For 10 films that contain titanium, mean nearest-neighbour distance and surface energy were calculated with PET-OMAD-S, using UPET. The results are tabulated below.

```
crystal	crystal structure	film	mean nearest-neighbour distance (Å)	surface energy (J/m²)
LiLaTiO4(100)	P4/nmm	7.5 Å	1.99	0.667
HfTiS4(010)	Pc	18.6 Å	2.40	0.982
Ti5AlSb2(101)	I4/mcm	6.9 Å	2.70	1.679
HfTiNbC3(110)	I4mm	8.9 Å	2.15	1.760
Ti3AlN4(11-20)	P3m1	6.4 Å	1.88	1.864
ZrTiSi2(100)	P2_1/m	5.1 Å	2.56	1.930
TiTaSi4(100)	Amm2	8.8 Å	2.48	2.007
ZrTiSi4(010)	Amm2	5.4 Å	2.50	2.074
TiCu(001)	P4/nmm	5.8 Å	2.54	2.596
Ti3CN2(10-10)	P-3m1	7.8 Å	1.98	3.520
```

The table gives no clear connection between surface energy and mean nearest-neighbour distance. Of all entries, Ti5AlSb2(101) shows the largest mean nearest-neighbour distance (2.70 Å) and Ti3AlN4(11-20) the smallest (1.88 Å).